The table below lists the minimum direct gaps of 13 crystals of space group P-3m1, calculated with LDA (VWN) in FLEUR. All calculations start from geometries relaxed with PBEsol. The column for mean atomic mass requires no calculation of the kind described above. It is determined by the formula.

```
crystal,minimum direct gap (eV),mean atomic mass (u)
CaCd2As2,0.2,82.9
BaCd2As2,0.2,102.4
CdPb2Te2S,0.6,135.7
Mg3As2,0.8,44.6
Ca3Sb2,0.9,72.8
GaInCu2O4,1.0,47.0
Na2CuCl3,1.6,36.0
Sc2AlN3,1.7,26.5
LuGa2InO6,1.8,52.5
Sc2GaN3,1.9,33.6
Sc2InN3,2.0,41.1
MgB2C2,2.9,14.0
MgCd2F6,3.7,40.3
```

Along Sc2AlN3 1.7 eV, Sc2GaN3 1.9 eV, Sc2InN3 2.0 eV, where a single element moves down its group, each step brings a larger value of the minimum direct gap. The minimum direct gap and the mean atomic mass tend to move in opposite directions: where the minimum direct gap is larger, the mean atomic mass is mostly lower.

Sc2InN3 and Sc2AlN3 run against this tendency. Sc2InN3 has the larger minimum direct gap of the two (2.0 eV against 1.7 eV), yet its mean atomic mass is higher (41.1 u against 26.5 u). The 3 crystals that contain arsenic have a mean minimum direct gap of 0.4 eV, the remaining ones a mean of 1.8 eV.